The table lists effective hole mass and minimum direct gap for 7 crystals that contain carbon, calculated with RPBE in ABINIT. Structures: relaxed with PBE prior to the calculations reported here. The mean atomic mass follows directly from the formula of each crystal and is not a result of the calculations.

```
crystal   structure  mean atomic mass (u)  hole mass (mₑ)  minimum direct gap (eV)
TaGaC2       P6_3mc                 68.67           2.937                    1.201
HfSi7C8        P3m1                 29.45           0.829                    1.079
Si7GeC8        P3m1                 22.83           0.610                    3.285
SiC            P3m1                 20.05           0.556                    2.891
VGaC2        P6_3mc                 36.17           0.545                    0.805
Zr3Si5C8       P3m1                 31.89           0.372                    0.896
ZrSi7C8        P3m1                 23.99           0.322                    0.711
```

A larger minimum direct gap mostly goes with a larger effective hole mass in this set. Against the trend, Si7GeC8, although its minimum direct gap (3.285 eV) is larger than that of TaGaC2 (1.201 eV), has an effective hole mass of 0.610 mₑ, which is smaller than the 2.937 mₑ of TaGaC2. Across the table, the minimum direct gap ranges from 0.711 eV for ZrSi7C8 to 3.285 eV for Si7GeC8.